# Calculated effective electron mass and minimum direct gap of crystals that contain oxygen

The table lists the effective electron mass and minimum direct gap of 12 crystals that contain oxygen, calculated with PBE in SIESTA 5.4.2. All structures were first relaxed with PBEsol, a method other than the one used here. The mean atomic mass in the table is not a result of the calculations. It follows directly from the chemical formula.

```
crystal    structure  electron mass (mₑ)  mean atomic mass (u)  minimum direct gap (eV)
Mg4CdO5           Cm                 0.3                 28.96                    1.990
Zn3Al2O6         R3m                 0.3                 31.46                    1.856
RbLaSi2O6     P4/mmm                 0.3                 37.65                    2.665
LaMgScO4        I4mm                 0.7                 38.88                    2.982
Sr2ZrTiO6     P4/mmm                 0.6                 41.03                    2.142
Sr2ScTaO6       C2/c                 0.7                 49.71                    3.454
ScGaHgO4         R3m                 0.3                 54.18                    1.107
Hf3SiO8         C2/m                 0.7                 57.63                    2.688
LuGa2BiO6      P-3m1                 0.4                 61.94                    2.340
KLaHf2O6      P4/mmm                 0.6                 63.10                    3.655
Ta2O5           Pmmn                 0.4                 63.13                    2.732
ZrSnPb2O6       I4mm                 0.3                 72.03                    2.656
```

Across the table, the minimum direct gap spans from 1.107 eV for ScGaHgO4 up to 3.655 eV for KLaHf2O6. A larger minimum direct gap generally goes with a larger effective electron mass, although not in every case. RbLaSi2O6 and Sr2ZrTiO6 run against this tendency. RbLaSi2O6 has the larger minimum direct gap of the two (2.665 eV against 2.142 eV), yet its effective electron mass is smaller (0.3 mₑ against 0.6 mₑ). The minimum direct gap is almost equal for RbLaSi2O6 (2.665 eV) and Hf3SiO8 (2.688 eV), whereas the effective electron mass is 0.3 mₑ and 0.7 mₑ, respectively. The 3 crystals that contain lanthanum have a mean minimum direct gap of 3.101 eV, compared with 2.329 eV for the others. Not all crystals considered here are necessarily possible to make. Some exist only on paper, and calculations of this kind do not decide the question.